For 12 crystals that contain aluminium we calculated the Fermi velocity and density of states near the Fermi level with PBEsol, using FLEUR MaX-R8.1, and the results are collected in the following table. We took the crystal structures as relaxed beforehand with PBE. The mean atomic mass simply follows from each formula and does not come from the calculations.

```
crystal           mean Fermi velocity (×10⁵ m/s)  mean atomic mass (u)  DOS within 0.2 eV of the Fermi level (states/eV per atom)
La2AlCu (P4/mmm)                            3.20                 92.09                                                      0.879
TiAlCoCu (P4mm)                             2.84                 49.33                                                      0.726
TaAlCoCu (P4mm)                             3.52                 82.60                                                      0.650
AlCoCu2 (P2/m)                              3.76                 53.25                                                      0.574
BaAlGe (P-6m2)                              4.48                 78.98                                                      0.561
Al2NiAg (R3m)                               5.27                 55.13                                                      0.496
AlAs (rock salt)                            7.46                 50.95                                                      0.421
ScAl (CsCl type)                            4.55                 35.97                                                      0.419
AlGa (R-3m)                                14.07                 48.35                                                      0.410
ZrAlSiC (R3m)                               4.61                 39.58                                                      0.410
AlPt (CsCl type)                           10.21                111.03                                                      0.330
AlCu (Pmmn)                                 8.36                 45.26                                                      0.256
```

The Fermi velocity spans from 2.84 ×10⁵ m/s for TiAlCoCu to 14.07 ×10⁵ m/s for AlGa. Crystals with a higher density of states near the Fermi level mostly have a lower Fermi velocity. Not every pair fits. Al2NiAg has a density of states near the Fermi level of 0.496 states/eV per atom and ScAl one of 0.419 states/eV per atom, so the density of states near the Fermi level of Al2NiAg is higher, but the Fermi velocity of Al2NiAg is higher: 5.27 ×10⁵ m/s, compared with 4.55 ×10⁵ m/s for ScAl. The 3 crystals that contain cobalt have a mean Fermi velocity of 3.37 ×10⁵ m/s, the others one of 6.91 ×10⁵ m/s.

Calculations of this kind do not show whether all of these crystals can actually be made, and some of them exist only on paper.